Calculations with PBEsol, carried out in GPAW 26.7.0, provide the formation energies of the 8 crystals of space group P2/m that contain rhenium listed in the table below. It should be kept in mind that the mean atomic mass follows from the formula and is therefore not an outcome of the calculations.

| crystal | mean atomic mass (u) | formation energy (eV/atom) |
|---|---|---|
| ReW3 | 184 | 0.06 |
| Hf4Ta3NbRe4 | 175 | −0.32 |
| Hf4TaNb3Re4 | 160 | −0.29 |
| ZnReS4 | 63 | −0.34 |
| FeReS4 | 62 | −0.55 |
| MnReS4 | 62 | −0.58 |
| MgReS4 | 56 | −0.57 |
| ReWMoO9 | 51 | −1.93 |

Of the crystals in the table, ReW3 has the highest formation energy (0.06 eV/atom) and ReWMoO9 the lowest (−1.93 eV/atom). As a general tendency, rather than a rule, the crystals with a higher formation energy are also those with a higher mean atomic mass. The tendency does not hold for Hf4TaNb3Re4 and Hf4Ta3NbRe4. The formation energy is −0.29 eV/atom for Hf4TaNb3Re4 and −0.32 eV/atom for Hf4Ta3NbRe4, but the mean atomic mass of Hf4TaNb3Re4, 160 u, is lower than the 175 u of Hf4Ta3NbRe4.

Whether each of these crystals can actually be prepared is not determined by calculations of this type, and several exist only on paper.